The following table gives the minimum direct gap, electron affinity and ionisation energy of 10 films that contain oxygen. Every value in it was calculated with LAK in VASP 6.6.1. The geometries used here come from an earlier relaxation with r2SCAN, which is a different method.

| crystal | crystal structure | film | minimum direct gap (eV) | electron affinity (eV) | ionisation energy (eV) |
|---|---|---|---|---|---|
| Mg5ZnO6(010) | Cmmm | 12.7 Å | 4.1 | 1.631 | 4.588 |
| LuOF(0001) | R-3m | 12.4 Å | 5.2 | 1.991 | 6.862 |
| Ba2YNbO6(110) | Fm-3m | 9.0 Å | 2.5 | 3.062 | 5.558 |
| ZrGeO4(001) | I4_1/a | 10.5 Å | 4.7 | 3.215 | 7.888 |
| Hf2N2O(001) | C2/c | 7.2 Å | 3.8 | 3.710 | 7.438 |
| TaAlO4(110) | I4_1md | 6.9 Å | 4.1 | 4.308 | 8.364 |
| MgGeO3(001) | Pnma | 9.9 Å | 2.7 | 4.460 | 7.163 |
| TiO2(10-11) | P6_222 | 3.9 Å | 3.1 | 4.753 | 7.848 |
| SnO2(001) | Fd-3m | 11.2 Å | 1.7 | 4.875 | 6.529 |
| TiGeO4(010) | Cmmm | 6.5 Å | 2.4 | 5.895 | 8.269 |

I find the largest electron affinity for TiGeO4(010), at 5.895 eV, and the smallest for Mg5ZnO6(010), at 1.631 eV. If I compare two crystals from the table, the one with the larger minimum direct gap more often than not has the smaller electron affinity. Compare TaAlO4(110) and Ba2YNbO6(110). The minimum direct gap is 4.1 eV for TaAlO4(110) and 2.5 eV for Ba2YNbO6(110), the electron affinity 4.308 eV and 3.062 eV. Here the crystal with the larger minimum direct gap has the larger electron affinity, contrary to the trend.